**Calculated work function and density of states near the Fermi level of films that contain ruthenium**

Calculations with PBEsol in SIESTA were carried out for 7 films that contain ruthenium, and the resulting work function and density of states near the Fermi level are collected below. Prior to these calculations, the structures had been relaxed with r2SCAN.

| crystal | crystal structure | film | work function (eV) | DOS within 0.2 eV of the Fermi level (states/eV per atom) |
|---|---|---|---|---|
| Al6CuRu2(100) | C2/m | 16.7 Å | 3.766 | 0.3 |
| NiRuSi4(101) | P4/mmm | 6.4 Å | 5.007 | 0.4 |
| BaRu2O6(11-20) | P-31m | 7.9 Å | 4.805 | 0.5 |
| RuO3(11-20) | P6_322 | 9.4 Å | 6.391 | 0.5 |
| Al5Co4Ru(110) | P4/mmm | 8.1 Å | 4.782 | 0.9 |
| PtRu(11-20) | WC type | 9.6 Å | 4.758 | 1.5 |
| Rh2Ru5(100) | C2/m | 4.4 Å | 4.611 | 1.6 |

Of the crystals listed, Rh2Ru5(100) has the highest density of states near the Fermi level, at 1.6 states/eV per atom, and Al6CuRu2(100) the lowest, at 0.3 states/eV per atom. A clear connection between the work function and the density of states near the Fermi level is not apparent in these data. For Al5Co4Ru(110) (4.782 eV) and PtRu(11-20) (4.758 eV), the work function is nearly the same, whereas the density of states near the Fermi level is 0.9 states/eV per atom for the former and 1.5 states/eV per atom for the latter.